Memo on bulk modulus and formation energy of crystals of space group Pmn2_1

The bulk modulus and formation energy of 8 crystals of space group Pmn2_1 are tabulated below. I obtained them from calculations with MACE-MPA-0, carried out in MACE.

\begin{tabular}{lrr}
\hline
crystal & bulk modulus (GPa) & formation energy (eV/atom) \\
\hline
V2CoRuSi2 & 196 & -0.53 \\
ScNbB2 & 190 & -0.65 \\
SrMgB8 & 148 & -0.05 \\
NiPdSiGe & 138 & -0.41 \\
Cr2AsP & 129 & -0.35 \\
Al2PN & 115 & -0.84 \\
GaInSb2 & 44 & -0.13 \\
In2SeS & 20 & -0.49 \\
\hline
\end{tabular}

The bulk modulus ranges from 20 GPa for In2SeS to 196 GPa for V2CoRuSi2. Within this table, the formation energy does not follow the bulk modulus in either direction.